### Ionisation energy, band gap and electron affinity of films that contain aluminium

Below are calculated values of the ionisation energy, band gap and electron affinity for 12 films that contain aluminium, obtained with r2SCAN in VASP. The geometries used here come from earlier relaxations with PBEsol.

```
crystal	crystal structure	film	ionisation energy (eV)	band gap (eV)	electron affinity (eV)
La2ScAlO6(11-20)	R-3	11.1 Å	6.2	4.262	1.92
Al2O3(0001)	P3_121	8.3 Å	7.3	4.178	3.12
Al2SiGeO7(010)	Cm	11.8 Å	7.5	3.603	3.86
LaAlH6(11-20)	R-3m	6.4 Å	5.6	2.932	2.70
InAlN2(010)	Pna2_1	16.6 Å	5.8	1.771	4.02
AlGa3As2P2(010)	Cm	7.9 Å	5.5	1.401	4.11
Al3P2N(110)	–	12 Å, N at the surface	4.9	1.006	3.93
Al2SbAs(110)	–	8 Å, Sb at the surface	5.0	0.745	4.22
AlInAsP(11-20)	R3m	6.1 Å	5.5	0.725	4.80
Al3SbAsP(010)	Cm	6.1 Å	5.5	0.396	5.11
Al2In3Sb4As(11-20)	R3m	6.7 Å	5.0	0.363	4.64
InAlSb2(11-20)	R3m	6.7 Å	4.9	0.232	4.72
```

There is a general tendency for the band gap to be larger where the ionisation energy is higher. Al3SbAsP(010) and Al3P2N(110) go against this tendency: with an ionisation energy of 5.5 eV, Al3SbAsP(010) exceeds Al3P2N(110) (4.9 eV) in this respect, yet its band gap, 0.396 eV, is smaller than that of Al3P2N(110), 1.006 eV. A similar ionisation energy, 5.6 eV for LaAlH6(11-20) and 5.5 eV for Al3SbAsP(010), does not mean a similar band gap here: the values are 2.932 eV and 0.396 eV.